Using VASP at the LDA level, the formation energy, density and volume per atom were worked out for 12 crystals that contain titanium, as the table shows. No calculation was needed for the mean atomic mass, which followed from each formula.

```
crystal,structure,formation energy (eV/atom),density (g/cm³),volume per atom (Å³),mean atomic mass (u)
MgTiO3,Pnma,-3.30,4.2,9.548,24.0
Ca2TiNbSe6,P-3m1,-1.16,5.1,22.788,69.5
TiTaAl4,P2/m,-0.36,6.1,15.340,56.1
HfTi2CN2,P-3m1,-1.79,8.6,10.062,52.4
TiMnPb2O6,P4/mmm,-2.19,9.0,11.293,61.3
TiTa2Al9,C2/m,-0.37,5.9,15.271,54.4
TiNbVN3,Imm2,-1.67,7.0,9.287,39.0
Ti4CN,I-4m2,-1.13,4.8,12.424,36.2
Ba2ZrTiO6,P4/mmm,-3.59,6.3,13.419,51.0
Sr2TiSnO6,P4/mmm,-3.09,5.9,12.290,43.8
TiVCrN3,P3m1,-1.43,6.3,8.468,32.1
HfTi7Si8,Pmmm,-0.61,5.4,14.174,46.1
```

Where the volume per atom was larger, the mean atomic mass was usually higher too. The tendency did not hold for HfTi7Si8 and TiMnPb2O6. Although HfTi7Si8 had the larger volume per atom, 14.174 Å³ against 11.293 Å³, its mean atomic mass was lower (46.1 u against 61.3 u). A similar departure appeared when Ti4CN was set beside HfTi2CN2. Although the volume per atom of Ti4CN was larger, at 12.424 Å³ to 10.062 Å³, its mean atomic mass was lower, at 36.2 u against 52.4 u.